### Crystals that contain boron: volume per atom, shear modulus and minimum optical phonon frequency

The values in the following table are the volume per atom, shear modulus and minimum optical phonon frequency of 15 crystals that contain boron. I obtained them from PET-OMat-S calculations carried out in UPET 0.3.1.

```
crystal      structure  volume per atom (Å³)  shear modulus (GPa)  min. optical phonon at Γ (cm⁻¹)
RuBC            P6_3mc                  8.51                78.30                          -128.31
Pt5B4         P6_3/mmc                 11.85                36.87                           -37.02
Al2GaTlBAs5        R3m                 23.12                31.14                            26.29
Ga3BSbP3          P3m1                 20.20                35.34                            40.42
Ta2B              Pbcn                 14.90                57.47                            58.35
Al3GaB2N6         P3m1                  9.30               101.53                           101.56
Zr6SiSnB           P-6                 19.79                57.60                           107.52
Al2In3BN6         P31m                 12.31                79.10                           139.74
Fe5CoB6           Amm2                  7.94               146.85                           161.52
FeCoB2           I-4m2                  7.90               146.68                           183.19
GaB3SbN3           R3m                 15.45                36.46                           184.27
FeMoB8            C2/m                  7.95               199.48                           204.10
ScVB2O6            R-3                  9.85                78.66                           208.24
AlBO3             R-3c                  8.14               125.69                           244.33
ZrB2            P6/mmm                 10.30               223.37                           449.35
```

The largest volume per atom in the table belongs to Al2GaTlBAs5 (23.12 Å³), the smallest to FeCoB2 (7.90 Å³). On the whole, the shear modulus is lower where the volume per atom is larger. The tendency does not hold for ZrB2 and AlBO3: with 10.30 Å³ the volume per atom of ZrB2 is larger than the 8.14 Å³ of AlBO3, while the shear modulus of ZrB2, 223.37 GPa, is higher than that of AlBO3, 125.69 GPa. Taking only the 4 crystals that contain gallium, I get a mean volume per atom of 17.02 Å³. For the rest the mean is 10.86 Å³. In the table of phonon frequencies, a negative value stands for an imaginary frequency. Where one appears, I take it to mean that the structure is not stable in this form.